## Computed gap between filled and empty levels, change in volume per atom and distance to the site's neighbours of tellurium-doped crystals that contain bromine

The following gap between filled and empty levels, change in volume per atom and distance to the site's neighbours of 10 tellurium-doped crystals that contain bromine were calculated with VASP at the PBE+D3(BJ) level.

```
crystal,crystal structure,defect,gap between filled and empty levels (eV),change in volume (%),mean distance to neighbours (Å)
LuScBr2O2,P4mm,"Te-doped, cell of 24 atoms",0.000,2.34,3.3737
Bi4I3Br,Cm,"Te-doped, cell of 24 atoms",0.000,-0.18,3.1323
SnPb2I4Br2,P3m1,"Te-doped, cell of 36 atoms",0.081,-0.33,3.1203
SbSBr,Pnma,"Te-doped, cell of 24 atoms",0.000,0.17,3.0015
SbBr3,C2/m,"Te-doped, cell of 32 atoms",0.198,-0.07,2.9485
Ta2PdBr3N3,Cm,"Te-doped, cell of 27 atoms",0.000,0.40,2.8491
In2PBr,Pmn2_1,"Te-doped, cell of 32 atoms",0.000,1.26,2.7881
CdHgI2Br2,P-4m2,"Te-doped, cell of 24 atoms",0.160,-0.68,2.7750
MgCdI2Br2,Pmm2,"Te-doped, cell of 24 atoms",0.265,-0.56,2.7632
CdHgBr4,P-4m2,"Te-doped, +0.75% biaxial strain in the (001) plane, cell of 24 atoms",0.266,0.33,2.7065
```

Averaged over the 3 crystals that contain cadmium, the gap between filled and empty levels is 0.230 eV, compared with 0.040 eV for the rest. In general, the distance to the site's neighbours is smaller where the gap between filled and empty levels is larger. The tendency does not hold for Te-doped SnPb2I4Br2 and Te-doped Ta2PdBr3N3. With a larger gap between filled and empty levels (0.081 eV against 0.000 eV), Te-doped SnPb2I4Br2 still has a larger distance to the site's neighbours (3.1203 Å against 2.8491 Å). Te-doped SbBr3 is also an exception: its gap between filled and empty levels of 0.198 eV is larger than the 0.000 eV of Te-doped In2PBr, yet its distance to the site's neighbours of 2.9485 Å is larger than that of Te-doped In2PBr (2.7881 Å).